Calculations with PBEsol in GPAW give the formation energy and net spin moment per atom of the 11 crystals of three elements listed in the table below.

```
crystal            formation energy (eV/atom)  net moment per atom (μB)
CoCuAg (P3m1)                            0.29                     0.000
Mn2FePt (F-43m)                          0.10                     1.876
CoRh3Ru2 (P3m1)                          0.07                     0.252
MnCo5Ni2 (I4/mmm)                        0.02                     1.409
Fe6PdSn4 (R-3m)                          0.02                     1.090
GaNi2Ru (Heusler)                       -0.01                     0.258
YCo3Ir2 (P6/mmm)                        -0.13                     0.844
YZrFe4 (F-43m)                          -0.20                     0.993
FeSbO3 (P4mm)                           -1.15                     0.999
Rb3CrBr6 (I4/mmm)                       -1.42                     0.300
CaV4O8 (R-3m)                           -2.45                     0.327
```

If one sorts the table by formation energy, the net spin moment per atom shows no clear pattern along the list.